Lattice parameter c and band gap across crystals of space group P6_222

The table holds calculated lattice parameter c and band gap for 7 crystals of space group P6_222. All runs used optB86b-vdW in VASP 6.6.1.

```
crystal  c (Å)  band gap (eV)
GeO2     6.010           2.80
ZnS      8.694           1.48
CrSi2    6.354           0.36
SnO2     6.653           1.87
TiO2     6.307           3.33
MoGe2    6.808           0.00
SiO2     5.575           5.52
```

On the whole, a larger lattice parameter c mostly comes with a smaller band gap here. ZnS and CrSi2 do not fit the tendency. With 8.694 Å against 6.354 Å, ZnS has the larger lattice parameter c, while its band gap of 1.48 eV is larger than the 0.36 eV of CrSi2. Of all entries, SiO2 shows the largest band gap, 5.52 eV. At the other end is MoGe2, with 0.00 eV.